Debye temperature, formation energy, bulk modulus and longitudinal speed of sound across crystals of space group P4/mmm

For 7 crystals of space group P4/mmm we have calculated the Debye temperature, formation energy, bulk modulus and longitudinal speed of sound with PBEsol, using VASP 6.6.1, and the results are collected in the following table.

```
crystal	elastic Debye temperature (K)	formation energy (eV/atom)	bulk modulus (GPa)	longitudinal speed of sound (km/s)
NiPt2Sn	308.64	-0.381	217.55	4.6
Ga5InN6	642.11	-0.085	210.77	7.2
Na2TaNbO6	641.93	-2.648	200.80	7.9
KLaTi2O6	659.56	-3.186	190.18	8.0
CsNaNb2O6	619.59	-2.483	185.63	7.7
NbSF2	449.73	-2.062	109.89	7.0
CsNaF2	230.89	-2.473	30.20	3.6
```

The formation energy ranges from -3.186 eV/atom for KLaTi2O6 up to -0.085 eV/atom for Ga5InN6. The table suggests that the formation energy generally runs against the longitudinal speed of sound: crystals whose longitudinal speed of sound is higher mostly have a formation energy that is lower. Ga5InN6 is one case that doesn't fit. Its longitudinal speed of sound of 7.2 km/s is higher than the 3.6 km/s of CsNaF2. Its formation energy of -0.085 eV/atom is higher than the -2.473 eV/atom of CsNaF2. Averaging over the 3 crystals that contain oxygen, we obtain a formation energy of -2.772 eV/atom, whereas the rest of the table gives -1.250 eV/atom.